Point defects in crystals that contain tellurium: distance to the site's neighbours and substitution energy

This entry records calculated distance to the site's neighbours and substitution energy for 17 point defects in crystals that contain tellurium. All values were obtained with r2SCAN+rVV10 as implemented in the unnamed code.

```
crystal      crystal structure                             defect  mean distance to neighbours (Å)  substitution energy (eV)
Bi2TeO2                 I4/mmm         As-doped, cell of 25 atoms                            3.698                       1.7
Ge3Bi2Te6                  R3m         Sb-doped, cell of 33 atoms                            3.145                       0.4
PbTe                 rock salt         Mg-doped, cell of 32 atoms                            3.088                      -0.7
ZnCd2Te3                  Imm2         Sb-doped, cell of 30 atoms                            3.021                       2.7
GeAs2Te4                  R-3m         Cl-doped, cell of 28 atoms                            3.013                      -0.4
MgPbTeSe                   R3m         Al-doped, cell of 28 atoms                            2.938                       1.1
Bi4Te3                    R-3m         Se-doped, cell of 28 atoms                            2.903                      -0.2
Mo3Te4                     R-3         Ti-doped, cell of 28 atoms                            2.857                      -0.8
CdTe               zinc blende         Zr-doped, cell of 32 atoms                            2.854                       0.8
SiSnTe                  P4/nmm         Se-doped, cell of 24 atoms                            2.850                      -0.4
MoTe2                        –  Sb-doped, sheet, cell of 36 atoms                            2.769                       1.3
Ge2Sb2Te5                P-3m1         Rh-doped, cell of 36 atoms                            2.741                      -0.4
In2Te3                    R-3m         Re-doped, cell of 35 atoms                            2.699                       1.8
WMo3Te4S4                 P3m1         Cl-doped, cell of 48 atoms                            2.543                       0.8
Hg3TeS2                   P3m1         Mn-doped, cell of 24 atoms                            2.525                      -1.4
Ag2HgGeTe3S                 Cm         Se-doped, cell of 32 atoms                            2.514                       0.2
Ge4SnTe4Se                 R3m          P-doped, cell of 30 atoms                            2.480                       0.5
```

Sb-doped ZnCd2Te3 shows the highest substitution energy, 2.7 eV, whereas Mn-doped Hg3TeS2 shows the lowest, -1.4 eV. The distance to the site's neighbours and the substitution energy do not appear to be related in any clear way here. Cl-doped WMo3Te4S4 and Mn-doped Hg3TeS2 have nearly the same distance to the site's neighbours (2.543 Å and 2.525 Å) but clearly different values of the substitution energy (0.8 eV and -1.4 eV).